The 7 crystals of three elements in this table are compared by minimum direct gap, formation energy, effective hole mass and mean nearest-neighbour distance. The calculations used r2SCAN and were run in VASP 6.6.1.

```
crystal   structure  minimum direct gap (eV)  formation energy (eV/atom)  hole mass (mₑ)  mean nearest-neighbour distance (Å)
CsMgBi       P4/nmm                    1.056                     -0.6300             0.4                               3.3032
Al5InN6        P3m1                    1.858                     -1.3568             0.8                               1.9024
Zn2SeS          R3m                    2.040                     -0.9023             0.3                               2.3621
Sc5AlN6         R32                    2.084                     -1.9523             0.4                               2.0632
Mg3ZnSe4       P3m1                    2.540                     -1.3037             0.5                               2.5239
Mg2SeS           Cm                    3.592                     -1.5617             0.8                               2.4792
NaAsF4         R-3m                    4.290                     -2.3157             3.4                               2.1492
```

- No crystal in the table exceeds the formation energy of CsMgBi, which is -0.6300 eV/atom, and none falls below that of NaAsF4, which is -2.3157 eV/atom.
- With some exceptions, the crystals with larger minimum direct gaps are those with lower formation energies.
- The tendency does not hold for Zn2SeS and Al5InN6. The minimum direct gap of Zn2SeS, 2.040 eV, is larger than that of Al5InN6, 1.858 eV, but its formation energy, -0.9023 eV/atom, is higher than the -1.3568 eV/atom of Al5InN6.